For 7 point defects in crystals that contain cadmium, the change in volume per atom and distance to the site's neighbours given below were calculated at the PBE level using VASP.

| crystal | crystal structure | defect | change in volume (%) | mean distance to neighbours (Å) |
|---|---|---|---|---|
| ZnCdSn2O6 | R3 | Al-doped, cell of 40 atoms | -0.95 | 1.95 |
| ZnCdO2 | P3m1 | 12.5% N | -0.43 | 2.06 |
| ZnCdHg2Te4 | Pmm2 | 25% As | -6.57 | 2.56 |
| VInCd2As4 | I-4 | Mg-doped, cell of 32 atoms | -0.37 | 2.64 |
| Cd2Ni3Sn2 | C2/m | 25% In | -0.04 | 2.70 |
| Li2CdPd | Heusler | 12.5% In | 0.19 | 2.75 |
| CdPd5Se | P4/mmm | 5% Pt | 0.05 | 2.83 |

A larger change in volume per atom is, for the most part, accompanied by a larger distance to the site's neighbours. The tendency does not hold for Al-doped ZnCdSn2O6 and ZnCdHg2Te4 with 25% As. Although Al-doped ZnCdSn2O6 has a larger change in volume per atom (-0.95 %, against -6.57 % for ZnCdHg2Te4 with 25% As), its distance to the site's neighbours of 1.95 Å is smaller than the 2.56 Å of ZnCdHg2Te4 with 25% As.

The largest change in volume per atom in the table belongs to Li2CdPd with 12.5% In (0.19 %). The smallest belongs to ZnCdHg2Te4 with 25% As (-6.57 %). Of the crystals listed, 3 contain zinc. Their mean change in volume per atom is -2.65 %, while that of the others is -0.04 %.